# Comparing density and bulk modulus among crystals that contain molybdenum

The table below lists the density and bulk modulus of 15 crystals that contain molybdenum. All values were calculated with PET-OMat-S in UPET 0.3.1.

```
crystal     structure  density (g/cm³)  bulk modulus (GPa)
Al5Mo             R32             4.14               136.5
WMoTeO9          P3m1             5.45               196.8
Ti3MoN2            Pc             5.92               184.6
Mo3AsP2         P-62c             7.78               201.5
VMo7C4           P3m1             8.61               246.3
TiMo3           Fm-3m             8.88               214.3
FeMo3            R-3m             9.69               183.8
ZrHfMoN3        P-3m1             9.99               257.0
HfMoN2           P312            11.37               286.5
FeCoPtMo       P4/mmm            12.52               195.8
Hf3MoN4          Cmmm            12.63               272.1
Co4CuIrWMo         Pm            12.93               242.4
Ni2Pt2WMo3       Pmm2            14.09               249.1
TaW2Mo           Cmm2            16.20               256.7
TaW12Mo           P-1            18.11               283.5
```

When we compare bulk modulus and density, we find that the two tend to rise together: a higher bulk modulus mostly goes with a higher density. The tendency does not hold for every pair. Compare VMo7C4 and FeCoPtMo: VMo7C4 has the higher bulk modulus (246.3 GPa against 195.8 GPa), while its density is lower (8.61 g/cm³ against 12.52 g/cm³).